**Films that contain oxygen: band gap, ionisation energy and electron affinity**

All of the numbers in the following table come from calculations with vdW-DF-C09, run in SIESTA. They give the band gap, ionisation energy and electron affinity of 8 films that contain oxygen. For these calculations we started from crystal structures that had been relaxed with r2SCAN.

```
crystal         crystal structure    film  band gap (eV)  ionisation energy (eV)  electron affinity (eV)
Y2HfO5(001)                  Cmcm   5.4 Å            2.8                   3.910                     1.1
CaLaAlO4(100)                I4mm   9.3 Å            2.8                   4.417                     1.6
SrHfO3(100)                  Pnma  11.6 Å            3.8                   5.614                     1.8
MgO(11-20)               wurtzite   8.3 Å            3.1                   5.389                     2.3
HfSiO4(110)              I4_1/amd   9.3 Å            4.4                   7.841                     3.4
LiInSi2O6(001)               C2/c  10.1 Å            1.5                   6.022                     4.5
TaAlO4(110)                I4_1md   6.9 Å            3.3                   7.951                     4.7
HfSnO4(010)                  Pnc2   4.9 Å            2.2                   7.619                     5.4
```

The electron affinity and the ionisation energy generally go up together here: where the electron affinity is larger, the ionisation energy is usually higher too. We should not expect the rule to hold for every pair. For MgO(11-20) and SrHfO3(100), the electron affinity values are 2.3 eV and 1.8 eV, so MgO(11-20) has the larger one, but the ionisation energy values are 5.389 eV and 5.614 eV, and the ionisation energy of MgO(11-20) is lower. If we sort the table by electron affinity, HfSnO4(010) comes out on top with 5.4 eV, and Y2HfO5(001) sits at the bottom with 1.1 eV.